# Films with (11-20) faces: density of states near the Fermi level and surface energy

The table holds 19 films with (11-20) faces with their density of states near the Fermi level and surface energy, all calculated with r2SCAN using VASP.

| crystal | crystal structure | film | DOS within 0.2 eV of the Fermi level (states/eV per atom) | surface energy (J/m²) |
|---|---|---|---|---|
| Zr3NbC2N2(11-20) | R-3m | 8.1 Å | 0.4 | 3.07 |
| YNbN2(11-20) | P6_3/mmc | 7.9 Å | 0.4 | 2.45 |
| MoSiC2(11-20) | P3m1 | 9.3 Å | 0.3 | 2.02 |
| TiAlN2(11-20) | R-3m | 8.7 Å | 0.4 | 3.12 |
| CdSnAs2(11-20) | R-3m | 6.0 Å | 0.8 | 0.66 |
| NiCuSb2(11-20) | P-3m1 | 4.0 Å | 0.5 | 0.74 |
| CuIr(11-20) | R-3m | 4.0 Å | 1.0 | 2.48 |
| Zr2CN(11-20) | R-3m | 6.5 Å | 0.5 | 3.14 |
| Lu(11-20) | hcp | 6.9 Å | 1.7 | 1.21 |
| LaHg2(11-20) | P6/mmm | 7.5 Å | 1.1 | 0.93 |
| Al3CuPt(11-20) | P3m1 | 8.4 Å | 0.3 | 1.34 |
| Zr2S(11-20) | CdI2 type | 7.0 Å | 0.9 | 1.74 |
| RuO3(11-20) | P6_322 | 4.7 Å | 0.7 | 0.75 |
| V2SiC(11-20) | R-3m | 5.7 Å | 0.7 | 2.37 |
| Si3C(11-20) | P3m1 | 6.8 Å | 0.2 | 0.93 |
| ThLuAl6(11-20) | P-6m2 | 15.7 Å | 0.4 | 1.40 |
| Zr2TaSiC4(11-20) | P3m1 | 8.5 Å | 0.3 | 1.55 |
| ZrHfTiN3(11-20) | P3m1 | 9.4 Å | 0.4 | 2.78 |
| NiIrSi4(11-20) | R-3m | 3.9 Å | 0.4 | 1.46 |

Of all rows, Zr2CN(11-20) shows the highest surface energy, at 3.14 J/m². The lowest surface energy belongs to CdSnAs2(11-20), at 0.66 J/m². The surface energy does not follow the density of states near the Fermi level in any obvious way here. Averaged over the 5 crystals that contain nitrogen, the surface energy is 2.91 J/m². For the rest it is 1.40 J/m².